Crystals that contain gold: density, elastic constant C11, formation energy and maximum zone-centre phonon frequency without LO shift

The following table contains calculated values: the density, elastic constant C11, formation energy and maximum zone-centre phonon frequency without LO shift of 9 crystals that contain gold, obtained with PET-OMat-S in UPET 0.3.1.

| crystal | structure | density (g/cm³) | C11 (GPa) | formation energy (eV/atom) | max. phonon at Γ, no LO shift (cm⁻¹) |
|---|---|---|---|---|---|
| Au3Sn2Sb4 | P-3m1 | 9.080 | 80.27 | −0.0190 | 126 |
| Mn2CuAuAs2 | P-4m2 | 8.802 | 85.21 | 0.0237 | 208 |
| InAg2Au | P4/mmm | 11.552 | 97.82 | −0.1104 | 135 |
| Cu5AuSn6 | P-3m1 | 8.444 | 104.18 | −0.0564 | 218 |
| La2AgAuSb4 | P-4m2 | 8.345 | 105.07 | −0.7616 | 146 |
| InAu3Pd | P3m1 | 13.268 | 109.02 | −0.1163 | 158 |
| GaCu2Au | Heusler | 11.393 | 115.13 | −0.0824 | 169 |
| Mn3Au2PtSb3 | P3m1 | 9.511 | 118.12 | −0.1224 | 174 |
| AgAu4PdSn2 | R3m | 13.466 | 122.35 | −0.1251 | 127 |

A tendency can be seen in the table: a higher elastic constant C11 mostly comes with a lower formation energy. An exception is GaCu2Au. Its elastic constant C11 of 115.13 GPa exceeds the 105.07 GPa of La2AgAuSb4, but its formation energy, −0.0824 eV/atom, is higher than that of La2AgAuSb4, −0.7616 eV/atom. Cu5AuSn6 (elastic constant C11 104.18 GPa, formation energy −0.0564 eV/atom) and La2AgAuSb4 (elastic constant C11 105.07 GPa, formation energy −0.7616 eV/atom) agree closely in the first property and differ clearly in the second.